A table of band gaps for crystals that contain oxygen

For 6 crystals that contain oxygen, the band gaps were calculated with G0W0@PBE in VASP 6.6.1, and the results are collected below. The crystal structures had been relaxed beforehand with a different method, LDA. The column with the mean atomic mass comes from the formula of each crystal, not from the calculations.

```
crystal,mean atomic mass (u),band gap (eV)
Na3ClO (Pm-3m),24.1,4.36
TiBr2O (P4/mmm),55.9,2.04
MgZrO3 (Amm2),32.7,3.33
K2TaNbO6 (Fm-3m),44.8,3.00
SnO2 (P3_121),50.2,2.93
GeO2 (I4_1/amd),34.9,5.00
```

Crystals with a higher mean atomic mass tend to have a smaller band gap. GeO2 and Na3ClO provide a counterexample. The mean atomic mass of GeO2 is higher (34.9 u against 24.1 u), but the band gap of GeO2 is larger (5.00 eV against 4.36 eV). The largest band gap belongs to GeO2 (5.00 eV) and the smallest to TiBr2O (2.04 eV).